Calculated values of densities of states near the Fermi level for a set of crystals of space group P-6m2 that contain ruthenium

We ran TPSS calculations in VASP for 6 crystals of space group P-6m2 that contain ruthenium, and the table shows the resulting densities of states near the Fermi level. Before these calculations, the crystal structures had been relaxed with PBEsol. The mean atomic mass column needs no calculation of its own, since the formula fixes it.

```
crystal  DOS within 0.2 eV of the Fermi level (states/eV per atom)  mean atomic mass (u)
CoNi2Ru                                                       1.33                  69.3
PtRu3                                                         1.05                 124.6
PtRu5                                                         0.91                 116.7
CoRu5                                                         0.88                  94.0
RhRu5                                                         0.88                 101.4
IrRu5                                                         0.81                 116.3
```

We see no clear connection between mean atomic mass and density of states near the Fermi level across these crystals. The highest density of states near the Fermi level in this set belongs to CoNi2Ru (1.33 states/eV per atom). The lowest belongs to IrRu5 (0.81 states/eV per atom).